**Films that contain boron: calculated surface energy, electron affinity and minimum direct gap**

The surface energy, electron affinity and minimum direct gap in this table belong to 14 films that contain boron and result from calculations with PBE in GPAW.

| crystal | crystal structure | film | surface energy (J/m²) | electron affinity (eV) | minimum direct gap (eV) |
|---|---|---|---|---|---|
| In2BAs3(11-20) | P3m1 | 8.1 Å | 0.11 | 4.134 | 0.839 |
| B3AsN2(100) | Imm2 | 7.1 Å | 0.26 | 4.248 | 1.534 |
| CsNa2BO3(100) | Pmmn | 5.9 Å | 0.37 | 1.113 | 1.778 |
| Al2BAs3(11-20) | P3m1 | 7.7 Å | 0.52 | 4.317 | 0.941 |
| AlBN2(11-20) | R3m | 5.7 Å | 0.60 | 2.662 | 2.805 |
| Al2In2BP5(010) | Cm | 5.8 Å | 0.70 | 4.899 | 0.466 |
| B2AsN(010) | C2/m | 5.2 Å | 0.71 | 4.967 | 0.525 |
| Al3BP4(010) | Cm | 5.6 Å | 0.75 | 4.781 | 0.798 |
| AlB2AsP2(11-20) | P3m1 | 7.0 Å | 0.85 | 4.625 | 0.781 |
| BSb(110) | zinc blende | 3.7 Å | 0.92 | 4.095 | 1.664 |
| AlB2P3(110) | Cmc2_1 | 10.3 Å | 1.15 | 3.948 | 1.701 |
| NbBO4(110) | I4_1/amd | 4.4 Å | 1.19 | 5.336 | 2.560 |
| AlBPN(11-20) | P3m1 | 7.9 Å | 1.23 | 3.489 | 1.728 |
| BN(11-20) | wurtzite | 12.8 Å | 2.18 | 2.682 | 4.328 |

The electron affinity is largest for NbBO4(110), at 5.336 eV, and smallest for CsNa2BO3(100), at 1.113 eV. As the minimum direct gap rises, the electron affinity tends to fall. NbBO4(110) does not fit this tendency: its minimum direct gap is larger than that of In2BAs3(11-20) (2.560 eV against 0.839 eV), yet its electron affinity is larger, 5.336 eV against 4.134 eV.